Calculated degree of spin polarisation near the Fermi level, Fermi velocity and net spin moment per atom for crystals that contain silver

The table below lists degree of spin polarisation near the Fermi level, Fermi velocity and net spin moment per atom for 7 crystals that contain silver, all calculated with r2SCAN+rVV10 in VASP. We did not relax the structures in this step. That had already been done with PBEsol.

| crystal | structure | degree of spin polarisation (%) | mean Fermi velocity (×10⁵ m/s) | net moment per atom (μB) |
|---|---|---|---|---|
| MnAgPtGe | F-43m | 2.1 | 7.119 | 1.085 |
| MnAgPtSn | F-43m | 9.2 | 7.541 | 1.066 |
| MnGaAgPt | F-43m | 15.1 | 8.572 | 1.042 |
| MnAgPtPb | F-43m | 15.3 | 7.621 | 1.121 |
| MnAlAgPt | F-43m | 17.3 | 8.574 | 1.039 |
| CoAg | WC type | 48.0 | 5.698 | 0.926 |
| CoCu2Ag | Pmm2 | 65.4 | 2.937 | 0.419 |

In most cases a higher degree of spin polarisation near the Fermi level goes along with a smaller net spin moment per atom. MnAgPtPb and MnAgPtSn are a case where it does not hold. MnAgPtPb has 15.3 % for degree of spin polarisation near the Fermi level and MnAgPtSn has 9.2 %, yet the net spin moment per atom of MnAgPtPb is larger, at 1.121 μB against 1.066 μB. MnAgPtPb comes out on top for net spin moment per atom with 1.121 μB, while CoCu2Ag sits at the bottom with 0.419 μB. The series MnAgPtGe 1.085 μB, MnAgPtSn 1.066 μB, MnAgPtPb 1.121 μB swaps one element for the next one down its group, but the net spin moment per atom goes up at some steps and down at others.